Crystals that contain silicon and their elastic constant C11, shear modulus and Poisson's ratio

We look at the elastic constant C11, shear modulus and Poisson's ratio of 11 crystals that contain silicon. The numbers are calculated, not measured. The method is MACE-MPA-0, and the program is MACE 0.3.16.

```
crystal,C11 (GPa),shear modulus (GPa),Poisson's ratio
SiO2 (I-42d),89,30.1,0.069
SiSn (wurtzite),101,26.7,0.322
CaSiGe (R3m),115,40.8,0.240
Cr2AlSi (P6_3/mmc),183,45.8,0.338
Ni2PdSi6 (I4/mmm),189,29.9,0.406
V3FeSi4 (R3),259,53.1,0.348
NiSi (P2_13),271,65.3,0.344
Co2Ni3Si10 (I4/mmm),283,63.3,0.347
CoSi (CsCl type),298,64.3,0.387
TaSi2C3 (P3m1),321,77.4,0.312
Hf6AlSiC4 (P-6m2),352,122.5,0.232
```

A higher elastic constant C11 usually means a higher shear modulus in this table. The link is a tendency, not an exact one. One exception is Ni2PdSi6 against CaSiGe. Ni2PdSi6 has the higher elastic constant C11 (189 GPa against 115 GPa). Yet its shear modulus is lower: 29.9 GPa against 40.8 GPa. Of all crystals in the table, Hf6AlSiC4 has the highest shear modulus, at 122.5 GPa. The lowest shear modulus belongs to SiSn, at 26.7 GPa.